We calculated the mean nearest-neighbour distance and density of 11 crystals of three elements with SevenNet-l3i5, using SevenNet, and collected the results in the table. You can get the mean atomic mass from the formula alone, without any calculation of the crystal.

| crystal | structure | mean nearest-neighbour distance (Å) | mean atomic mass (u) | density (g/cm³) |
|---|---|---|---|---|
| CoNiPt2 | I-4m2 | 2.661 | 127 | 15.64 |
| NbWMo | I4mm | 2.776 | 124 | 12.39 |
| PbBrCl | P4/nmm | 3.128 | 108 | 5.60 |
| InNi2Ag3 | P-6m2 | 2.741 | 93 | 9.31 |
| Sn2SeS | P4/nmm | 2.914 | 87 | 5.49 |
| ZnCu6Bi | P-6m2 | 2.591 | 82 | 9.49 |
| Mn6PdIr | P-6m2 | 2.458 | 79 | 10.90 |
| SrAlGe | P-6m2 | 2.815 | 62 | 4.02 |
| Mg3ZnSe4 | Cm | 2.543 | 57 | 3.59 |
| TaSi3C4 | P3m1 | 1.924 | 39 | 5.73 |
| ZnBe2F6 | C222 | 1.597 | 22 | 2.36 |

Where the mean nearest-neighbour distance is larger, the mean atomic mass is usually higher too. An exception is Sn2SeS: its mean nearest-neighbour distance is larger than that of CoNiPt2 (2.914 Å against 2.661 Å), yet its mean atomic mass is lower (87 u against 127 u).

NbWMo and SrAlGe have nearly the same mean nearest-neighbour distance (2.776 Å and 2.815 Å), but their mean atomic mass differs clearly: 124 u against 62 u. Among these crystals, ZnBe2F6 has the smallest mean nearest-neighbour distance (1.597 Å) and PbBrCl the largest (3.128 Å).